### Computed work function and surface energy for a set of films that contain tungsten

We calculated the work function and surface energy of 11 films that contain tungsten with PBE as implemented in CP2K, and the values are collected in the table.

| crystal | crystal structure | film | work function (eV) | surface energy (J/m²) |
|---|---|---|---|---|
| HfWTe8(110) | P422 | 14.0 Å | 3.17 | 0.16 |
| WMoSi4(110) | Cmme | 7.9 Å | 4.81 | 2.47 |
| Ta5WC6(010) | Cmmm | 6.7 Å | 3.63 | 1.64 |
| WN2(11-20) | P6_3/mmc | 7.3 Å | 3.87 | 3.38 |
| WMo(010) | Imma | 8.9 Å | 4.86 | 3.14 |
| PdWSi(001) | Pnma | 14.9 Å | 4.67 | 1.71 |
| Nb2WCN2(11-20) | P3m1 | 7.4 Å | 4.25 | 3.09 |
| NbW2Mo2(100) | C2/m | 6.5 Å | 4.33 | 3.56 |
| ZrWC(11-20) | P3m1 | 6.3 Å | 3.23 | 2.62 |
| W2Mo5(110) | C2/m | 4.3 Å | 4.30 | -128.75 |
| W2MoSi6(110) | Fmmm | 5.9 Å | 4.92 | 2.43 |

With 4.92 eV, W2MoSi6(110) showed the largest work function of all entries. At the other end, the work function of HfWTe8(110) was 3.17 eV. The data gave no indication that the surface energy and the work function were related.